**Worked example: volume per atom and density of crystals that contain tellurium**

The volume per atom and density of 9 crystals that contain tellurium appear in the table that follows. They come from calculations with PBE, carried out in VASP. We should add that the mean atomic mass comes from the formula of each crystal rather than from the calculations. Calculations of this sort leave open whether all of these crystals can be made. Some of them exist only on paper.

| crystal | mean atomic mass (u) | volume per atom (Å³) | density (g/cm³) |
|---|---|---|---|
| HgCdTe2 (P6_3mc) | 142 | 36.608 | 6.4 |
| ZnCdTe2 (P-4m2) | 108 | 32.825 | 5.5 |
| GeBiSbTe4 (C2/m) | 131 | 31.366 | 6.9 |
| Sc2Te2Se (P-6m2) | 85 | 30.884 | 4.6 |
| YTe (NiAs type) | 108 | 29.701 | 6.1 |
| Li2P2Te3S3 (Cm) | 55 | 29.355 | 3.1 |
| Pb10TeSeS8 (P-1) | 127 | 28.209 | 7.5 |
| Ag2P2TeS5 (Cm) | 57 | 26.085 | 3.6 |
| Mg2TeS (P-6m2) | 52 | 22.253 | 3.9 |

Crystals with a higher density tend, on the whole, to have a higher mean atomic mass as well. Compare Pb10TeSeS8 with HgCdTe2: Pb10TeSeS8 has the higher density, 7.5 g/cm³ as against 6.4 g/cm³, and yet its mean atomic mass (127 u) is lower than that of HgCdTe2 (142 u). The lower density of HgCdTe2 compared with Pb10TeSeS8, despite its heavier atoms, comes from its larger volume per atom, 36.608 Å³ against 28.209 Å³. Density is mean atomic mass over volume per atom, so nothing more is needed to explain it. No crystal in the table exceeds the density of Pb10TeSeS8, which is 7.5 g/cm³, and none falls below that of Li2P2Te3S3, which is 3.1 g/cm³.